# Crystals that contain antimony and their calculated transverse speed of sound, effective electron mass, band gap and Young's modulus

The transverse speed of sound, effective electron mass, band gap and Young's modulus given below for 13 crystals that contain antimony come from calculations with PBEsol in the unnamed code.

```
crystal              transverse speed of sound (km/s)  electron mass (mₑ)  band gap (eV)  Young's modulus (GPa)
BSbO4 (I4_1/amd)                                  4.6                0.27            1.5                    313
Li2NbSbO6 (P4/m)                                  4.5                0.35            1.6                    244
Sr6Li2SbAsO12 (R-3)                               3.2                0.43            3.2                    138
Ga6SbAsP4 (Cm)                                    3.1                0.09            0.7                    116
Al2Ga2SbAs2P (P2)                                 3.0                0.09            0.4                     98
Al4Sb3As (Amm2)                                   2.7                0.11            0.5                     79
Al4GeSb2Se (I-42m)                                2.7                0.12            0.7                     75
Zn3Al3SbAs2Se3 (Cm)                               2.6                0.11            0.9                     82
Al3GaGeSb2Te (Cm)                                 2.6                0.14            0.6                     74
Zn3Al3Sb2AsSe3 (Cm)                               2.5                0.10            0.5                     77
BaSrCa2Sb2O (Imm2)                                2.3                0.17            0.6                     61
NaSbSe2 (R-3m)                                    2.2                0.16            0.6                     58
Cs4Ca4SbAs2P (I4mm)                               1.7                0.23            1.6                     27
```

- The effective electron mass tends to follow the band gap, being larger for most crystals whose band gap is larger.
- Zn3Al3SbAs2Se3 and BaSrCa2Sb2O run against this tendency. Although the band gap of Zn3Al3SbAs2Se3 is larger, 0.9 eV as against 0.6 eV, its effective electron mass (0.11 mₑ) is smaller than that of BaSrCa2Sb2O (0.17 mₑ).
- The comparison of Ga6SbAsP4 and Al4Sb3As does not fit the tendency either, since Ga6SbAsP4 has the larger band gap, 0.7 eV against 0.5 eV, while its effective electron mass is smaller, 0.09 mₑ against 0.11 mₑ for Al4Sb3As.